A table of Debye temperature, Young's modulus and minimum optical phonon frequency for crystals of space group Pmma

The following table gives 16 crystals of space group Pmma together with their Debye temperature, Young's modulus and minimum optical phonon frequency, as obtained from PET-OMat-S calculations run in UPET.

```json
[
  {"crystal": "ZrTiGe2", "elastic Debye temperature (K)": 313, "Young's modulus (GPa)": 106.35, "min. optical phonon at Γ (cm⁻¹)": 24},
  {"crystal": "LiZnFe2As2", "elastic Debye temperature (K)": 366, "Young's modulus (GPa)": 119.15, "min. optical phonon at Γ (cm⁻¹)": 98},
  {"crystal": "SiGe", "elastic Debye temperature (K)": 435, "Young's modulus (GPa)": 126.16, "min. optical phonon at Γ (cm⁻¹)": 102},
  {"crystal": "NbPdSi2", "elastic Debye temperature (K)": 380, "Young's modulus (GPa)": 146.33, "min. optical phonon at Γ (cm⁻¹)": 75},
  {"crystal": "Ni3PdSiGe", "elastic Debye temperature (K)": 375, "Young's modulus (GPa)": 154.64, "min. optical phonon at Γ (cm⁻¹)": -51},
  {"crystal": "HfIrSi2", "elastic Debye temperature (K)": 311, "Young's modulus (GPa)": 162.21, "min. optical phonon at Γ (cm⁻¹)": 22},
  {"crystal": "HfNiSi2", "elastic Debye temperature (K)": 385, "Young's modulus (GPa)": 170.66, "min. optical phonon at Γ (cm⁻¹)": 90},
  {"crystal": "MnFe2Ni3", "elastic Debye temperature (K)": 427, "Young's modulus (GPa)": 174.26, "min. optical phonon at Γ (cm⁻¹)": 109},
  {"crystal": "FeCoNi2", "elastic Debye temperature (K)": 486, "Young's modulus (GPa)": 238.59, "min. optical phonon at Γ (cm⁻¹)": 140},
  {"crystal": "TiNbCo4", "elastic Debye temperature (K)": 506, "Young's modulus (GPa)": 266.28, "min. optical phonon at Γ (cm⁻¹)": 25},
  {"crystal": "VWO5", "elastic Debye temperature (K)": 595, "Young's modulus (GPa)": 272.28, "min. optical phonon at Γ (cm⁻¹)": -453},
  {"crystal": "TiCo4Mo", "elastic Debye temperature (K)": 510, "Young's modulus (GPa)": 274.01, "min. optical phonon at Γ (cm⁻¹)": -47},
  {"crystal": "RuWO5", "elastic Debye temperature (K)": 564, "Young's modulus (GPa)": 283.34, "min. optical phonon at Γ (cm⁻¹)": 90},
  {"crystal": "ZrWN2", "elastic Debye temperature (K)": 555, "Young's modulus (GPa)": 398.62, "min. optical phonon at Γ (cm⁻¹)": 88},
  {"crystal": "TaNbN2", "elastic Debye temperature (K)": 587, "Young's modulus (GPa)": 453.23, "min. optical phonon at Γ (cm⁻¹)": 137},
  {"crystal": "VWN2", "elastic Debye temperature (K)": 696, "Young's modulus (GPa)": 562.21, "min. optical phonon at Γ (cm⁻¹)": -42}
]
```

If you sort the table by Young's modulus, you will find that a higher Young's modulus generally means a higher Debye temperature. Not every pair follows this pattern. Compare HfIrSi2 and SiGe: HfIrSi2 has the higher Young's modulus, 162.21 GPa to 126.16 GPa, and still its Debye temperature, 311 K, is lower than the 435 K of SiGe. The 3 crystals that contain nitrogen have a mean Young's modulus of 471.35 GPa, while the rest average 191.87 GPa. In the table of phonon frequencies, a negative entry is how an imaginary frequency is usually written. An imaginary frequency means that the structure is not stable in this form.